We calculate the change in volume per atom and distance to the site's neighbours of 8 point defects in crystals that contain gold with MACE-MPA-0, using MACE, and collect the results below.

| crystal | crystal structure | defect | change in volume (%) | mean distance to neighbours (Å) |
|---|---|---|---|---|
| Hf2CoAuSn2 | R3m | Ni-doped, cell of 24 atoms | 0.002 | 2.66 |
| Au | fcc | Nb-doped, cell of 27 atoms | −0.054 | 2.91 |
| Ca3AuN | Pm-3m | 14.3% C | 1.520 | 2.47 |
| MgAu2 | I4/mmm | 11.1% Zn | −0.757 | 2.87 |
| AuPdSn8 | C222 | Bi-doped, cell of 30 atoms | 0.755 | 3.08 |
| Li2GaAu | F-43m | Si-doped, cell of 32 atoms | −0.922 | 2.64 |
| ZnAu | CsCl type | Al-doped, cell of 32 atoms | 0.137 | 2.72 |
| LuInAu2 | Heusler | 25% Al | −1.884 | 2.87 |

The distance to the site's neighbours ranges from 2.47 Å for Ca3AuN with 14.3% C up to 3.08 Å for Bi-doped AuPdSn8. We see no clear trend linking the change in volume per atom to the distance to the site's neighbours in these data.